# Ionisation energy and minimum direct gap computed for a set of films that contain phosphorus

Listed below are 11 films that contain phosphorus with their ionisation energy and minimum direct gap, all calculated with HSE06 using VASP 6.6.1. All crystal structures had previously been relaxed using PBEsol.

| crystal | crystal structure | film | ionisation energy (eV) | minimum direct gap (eV) |
|---|---|---|---|---|
| AlP(110) | zinc blende | 3.9 Å | 6.5 | 3.225 |
| In3As2P(100) | Imm2 | 6.4 Å | 5.4 | 1.528 |
| AlInP2(11-20) | P3m1 | 4.0 Å | 6.2 | 2.953 |
| ScInPN(11-20) | R3m | 7.5 Å | 5.3 | 2.024 |
| SrCaPBr(110) | P4/mmm | 12.3 Å | 3.7 | 1.181 |
| In3SbAsP(010) | Cm | 8.7 Å | 5.3 | 1.679 |
| Al5As3P2(100) | I-4m2 | 7.9 Å | 6.0 | 2.346 |
| GaTlAsP(11-20) | R3m | 8.3 Å | 5.4 | 1.465 |
| AlBP2(11-20) | R3m | 5.3 Å | 4.8 | 1.427 |
| Ga5Sb3AsP(100) | – | 8 Å, P at the surface | 5.2 | 1.417 |
| Al6AsP4N(100) | – | 8 Å, N at the surface | 5.8 | 2.392 |

Of all entries, AlP(110) has the largest minimum direct gap (3.225 eV) and SrCaPBr(110) the smallest minimum direct gap (1.181 eV). A higher ionisation energy mostly goes with a larger minimum direct gap in this table.

Compared with ScInPN(11-20), In3As2P(100) goes against the tendency. Its ionisation energy is higher (5.4 eV against 5.3 eV), but its minimum direct gap is smaller (1.528 eV against 2.024 eV). Averaged over the 5 crystals that contain aluminium, the minimum direct gap is 2.469 eV. The remaining crystals average 1.549 eV.